### Calculated formation energy, transverse speed of sound, volume per atom and Young's modulus of crystals of space group P-1

Each row of the table below is one of 17 crystals of space group P-1. The columns give the formation energy, transverse speed of sound, volume per atom and Young's modulus, which we calculated with PET-OMat-S in UPET 0.3.1. We should add that not every crystal in this list is known to be makeable. Calculations like ours do not show this, and some of the crystals exist only on paper.

| crystal | formation energy (eV/atom) | transverse speed of sound (km/s) | volume per atom (Å³) | Young's modulus (GPa) |
|---|---|---|---|---|
| Na4Ag5P3 | -0.12 | 1.63 | 32.9 | 21.96 |
| PdBiSb | -0.23 | 1.26 | 24.9 | 42.22 |
| Si5Pb | 0.22 | 3.10 | 23.2 | 100.11 |
| Si4GeSn | 0.06 | 3.60 | 23.1 | 115.64 |
| Ta2NbVSe8 | -0.62 | 2.61 | 22.2 | 112.14 |
| TaNbV2Se8 | -0.61 | 2.60 | 21.4 | 102.08 |
| Pt4Se3S | -0.32 | 1.85 | 19.6 | 103.43 |
| MnAs4 | -0.09 | 3.05 | 18.4 | 146.02 |
| TiTa8NbMo2 | -0.05 | 1.82 | 17.7 | 127.82 |
| Zn2NiCuS8 | -0.27 | 2.84 | 16.8 | 88.24 |
| ZrHfTi2Si4 | -0.80 | 3.87 | 16.3 | 225.96 |
| TaW12Mo | -0.04 | 2.69 | 16.3 | 340.37 |
| PdPt3Si4 | -0.64 | 2.41 | 15.3 | 169.42 |
| Sc6Al3GaIn2N12 | -1.16 | 4.69 | 10.9 | 287.56 |
| Sc6Al3Ga2InN12 | -1.20 | 4.75 | 10.6 | 286.41 |
| Sc2AlGaN4 | -1.23 | 5.19 | 10.4 | 320.40 |
| YAl10InN12 | -1.06 | 5.69 | 9.4 | 371.91 |

- The Young's modulus was highest for YAl10InN12 at 371.91 GPa and lowest for Na4Ag5P3 at 21.96 GPa.
- When we sorted the crystals by volume per atom, the Young's modulus mostly went the other way: where the volume per atom was larger, the Young's modulus was usually lower.
- The trend breaks for Si4GeSn and Zn2NiCuS8. Although the volume per atom of Si4GeSn is larger (23.1 Å³, compared with 16.8 Å³ for Zn2NiCuS8), the Young's modulus of Si4GeSn is higher (115.64 GPa, compared with 88.24 GPa).
- Among the crystals, 4 contain aluminium. Their mean Young's modulus was 316.57 GPa, while the others had a mean Young's modulus of 130.42 GPa.